The table lists density of states near the Fermi level and net spin moment per atom for 11 crystals that contain nickel. All values were calculated at the vdW-DF-cx level with SIESTA 5.4.2.

| crystal | structure | DOS within 0.2 eV of the Fermi level (states/eV per atom) | net moment per atom (μB) |
|---|---|---|---|
| Fe6NiPt | P4/mmm | 0.93 | 2.2 |
| FeNi3 | Cu3Au type | 0.75 | 1.2 |
| Co6NiPt | P4/mmm | 1.13 | 1.4 |
| FeNi | P4/mmm | 0.63 | 1.6 |
| Ni3Pt | Cu3Au type | 1.65 | 0.6 |
| Mn2CoNi | P2/m | 1.62 | 1.2 |
| NiPS3 | C2/m | 0.66 | 0.3 |
| CoNi | P4/mmm | 1.12 | 1.1 |
| Mn2NiPt | Pmmm | 0.59 | 2.2 |
| FeNiP2S6 | C2 | 0.52 | 0.2 |
| HfCoNiSi2 | I-4m2 | 0.75 | 0.0 |

The values of density of states near the Fermi level give no clear indication of net spin moment per atom here.